We calculate the elastic constant C33, maximum zone-centre phonon frequency without LO shift and elastic constant C12 of 11 crystals that contain zinc with SevenNet-0 in SevenNet 0.13.0, and the table below gives the results.

```
crystal,structure,C33 (GPa),"max. phonon at Γ, no LO shift (cm⁻¹)",C12 (GPa)
BaZnNF,P4/nmm,134,412,49.50
Zn3CdSeS3,R3m,103,277,48.16
Zn2SnF6,P-62m,98,417,62.85
Sr2Mn2ZnSn3,I4mm,38,202,21.01
Mg4ZnCdO6,P-3m1,281,584,103.00
Zn6SeSO4,P-3m1,230,431,146.79
ZnCd2HgS4,P3m1,91,290,45.93
MgZn2CuO4,P-42m,151,488,118.90
ZnTe,wurtzite,72,156,35.10
ZnGaAu,P-62m,65,157,88.83
MgZn3Se4,R3m,99,280,39.42
```

The maximum zone-centre phonon frequency without LO shift is highest for Mg4ZnCdO6, at 584 cm⁻¹, and lowest for ZnTe, at 156 cm⁻¹. We see elastic constant C33 and maximum zone-centre phonon frequency without LO shift move together in most rows: a crystal with a higher elastic constant C33 usually has a higher maximum zone-centre phonon frequency without LO shift. Zn3CdSeS3 and Zn2SnF6 go against this tendency. The elastic constant C33 of Zn3CdSeS3 is higher (103 GPa against 98 GPa), yet its maximum zone-centre phonon frequency without LO shift is lower (277 cm⁻¹ against 417 cm⁻¹). The 3 crystals that contain oxygen have a mean maximum zone-centre phonon frequency without LO shift of 501 cm⁻¹, the others one of 274 cm⁻¹.